Density of states near the Fermi level and Fermi velocity of elemental crystals

Below are the density of states near the Fermi level and Fermi velocity for 10 elemental crystals, calculated with revPBE as implemented in Elk. The crystal structures were relaxed beforehand with PBEsol.

```
crystal	DOS within 0.2 eV of the Fermi level (states/eV per atom)	mean Fermi velocity (×10⁵ m/s)
Na (bcc)	0.46	10.7
Sn (I4_1/amd)	0.47	12.9
Sn (bcc)	0.57	15.0
Cr (bcc)	0.67	5.4
Fe (bcc)	0.92	4.2
Cs (bcc)	1.28	5.3
Nb (bcc)	1.48	5.7
Pd (I4/mmm)	1.49	4.2
Ni (bcc)	1.60	2.8
Sc (hcp)	1.91	2.4
```

There is a general tendency for the Fermi velocity to be lower where the density of states near the Fermi level is higher, with some exceptions. This does not hold for Sn (bcc) and Na: the density of states near the Fermi level of Sn (bcc) is higher (0.57 states/eV per atom compared with 0.46 states/eV per atom), but its Fermi velocity is higher, 15.0 ×10⁵ m/s against 10.7 ×10⁵ m/s. A further case that does not fit is Nb compared with Fe: even with the higher density of states near the Fermi level of the two, 1.48 states/eV per atom against 0.92 states/eV per atom, Nb shows a higher Fermi velocity of 5.7 ×10⁵ m/s, while Fe sits at 4.2 ×10⁵ m/s. Sn (bcc) has the highest Fermi velocity in the table at 15.0 ×10⁵ m/s, while Sc has the lowest at 2.4 ×10⁵ m/s.